The following table presents calculated values of the maximum gap near the Fermi level and distance to the site's neighbours for 14 point defects in crystals that contain oxygen. The calculations were performed in Quantum ESPRESSO with PBEsol.

```
crystal    crystal structure                      defect  max. gap near the Fermi level (eV)  mean distance to neighbours (Å)
GaInCu2O4              P-3m1  Ge-doped, cell of 32 atoms                               0.203                            1.945
WMoO6                   P4cc   V-doped, cell of 32 atoms                               0.266                            1.828
MgZn7O8                 P3m1  In-doped, cell of 48 atoms                               0.436                            2.092
MgZn3O4                 P3m1                       25% N                               0.738                            1.959
AlAgSiO4                 I-4  Sn-doped, cell of 35 atoms                               1.233                            2.049
AlInCu2O4               P2/m   N-doped, cell of 32 atoms                               1.292                            1.968
ScAlO3                    R3  Mn-doped, cell of 40 atoms                               1.309                            2.051
SrTiO3      cubic perovskite  Bi-doped, cell of 40 atoms                               2.110                            2.713
BaGeP2O8                C2/m  Cl-doped, cell of 36 atoms                               2.373                            2.620
ZrTiPb2O6               I4mm                     8.33% F                               2.484                            2.198
MgZnSi2O6                 R3  Sb-doped, cell of 40 atoms                               2.724                            2.318
NaLiNb2O6                 R3  Mg-doped, cell of 40 atoms                               2.778                            2.155
Ba4Nb2O9              P6_3/m  Pb-doped, cell of 30 atoms                               3.019                            2.471
Ba4Ta2O9              P6_3/m  La-doped, cell of 30 atoms                               3.901                            2.371
```

As a general tendency, rather than a rule, the crystals with a larger distance to the site's neighbours are also those with a larger maximum gap near the Fermi level. The tendency does not hold for Bi-doped SrTiO3 and Mg-doped NaLiNb2O6. The distance to the site's neighbours is 2.713 Å for Bi-doped SrTiO3 and 2.155 Å for Mg-doped NaLiNb2O6, but the maximum gap near the Fermi level of Bi-doped SrTiO3, 2.110 eV, is smaller than the 2.778 eV of Mg-doped NaLiNb2O6. A further exception is found for In-doped MgZn7O8 and N-doped AlInCu2O4. Although In-doped MgZn7O8 has the larger distance to the site's neighbours (2.092 Å against 1.968 Å), its maximum gap near the Fermi level of 0.436 eV is smaller than that of N-doped AlInCu2O4, which is 1.292 eV. The largest maximum gap near the Fermi level in the table belongs to La-doped Ba4Ta2O9, at 3.901 eV, while the smallest is that of Ge-doped GaInCu2O4, at 0.203 eV.